The table lists electron–phonon coupling constant, lattice parameter a and c-axis Drude plasma energy for 7 crystals of space group I4/mmm that contain silicon. All values were calculated with r2SCAN in the unnamed plane-wave code.

```json
[
  {"crystal": "ZrRu2Si2", "electron–phonon coupling λ": 0.42, "a (Å)": 4.08, "c-axis Drude plasma energy (eV)": 6.212},
  {"crystal": "Pt2Si", "electron–phonon coupling λ": 0.27, "a (Å)": 3.94, "c-axis Drude plasma energy (eV)": 9.288},
  {"crystal": "HfNi2Si2", "electron–phonon coupling λ": 0.30, "a (Å)": 3.72, "c-axis Drude plasma energy (eV)": 6.722},
  {"crystal": "HfCo2Si2", "electron–phonon coupling λ": 0.22, "a (Å)": 3.70, "c-axis Drude plasma energy (eV)": 5.734},
  {"crystal": "Cu3Si", "electron–phonon coupling λ": 0.26, "a (Å)": 3.60, "c-axis Drude plasma energy (eV)": 6.655},
  {"crystal": "TaSi2", "electron–phonon coupling λ": 0.30, "a (Å)": 3.27, "c-axis Drude plasma energy (eV)": 5.044},
  {"crystal": "VSi2", "electron–phonon coupling λ": 0.26, "a (Å)": 3.12, "c-axis Drude plasma energy (eV)": 4.405}
]
```

The trend is positive. A larger lattice parameter a usually comes with a higher c-axis Drude plasma energy. ZrRu2Si2 goes against this trend. Its lattice parameter a is larger than that of HfNi2Si2, 4.08 Å against 3.72 Å. Yet its c-axis Drude plasma energy is lower, 6.212 eV against 6.722 eV. At the top of the c-axis Drude plasma energy range is Pt2Si, with 9.288 eV. At the bottom is VSi2, with 4.405 eV.